Below you'll find density and volume per atom for 17 crystals of two elements. These are calculated values. I used VASP 6.6.1 with PBE+D4. The mean atomic mass isn't a calculated result. It follows from the formula.

```
crystal	structure	density (g/cm³)	volume per atom (Å³)	mean atomic mass (u)
BeS	zinc blende	2.4	14.1	20.54
CdTe	zinc blende	5.8	34.6	120.00
Cu2O	Pn-3m	6.1	12.9	47.70
ZrB	rock salt	5.9	14.5	51.02
WSi2	P6_222	10.0	13.2	80.00
Ta2S	P4/mmm	11.3	19.4	131.32
SnTe	CsCl type	7.5	27.3	123.16
SnO	P4/nmm	6.5	17.2	67.35
NbAs	I4_1md	8.0	17.3	83.91
RbBr	CsCl type	3.9	35.5	82.69
MnO2	P-3m1	4.5	10.7	28.98
TiS2	CdI2 type	3.4	18.5	37.33
HfC	rock salt	12.8	12.4	95.25
Al2O3	P-3m1	3.0	11.4	20.39
HfB	rock salt	11.3	13.8	94.65
PbTe	CsCl type	8.6	32.3	167.40
NbTe	WC type	8.7	21.1	110.25
```

If you sort by density, the mean atomic mass mostly rises along with it. A higher density tends to mean a higher mean atomic mass. The trend breaks for WSi2 and CdTe. Their densities are 10.0 g/cm³ and 5.8 g/cm³, their mean atomic masses 80.00 u and 120.00 u. So WSi2 has the higher density but a lower mean atomic mass. Each atom in CdTe takes up 34.6 Å³, in WSi2 only 13.2 Å³. So CdTe is less dense, although its atoms are heavier. HfC has the highest density, at 12.8 g/cm³. BeS has the lowest, at 2.4 g/cm³.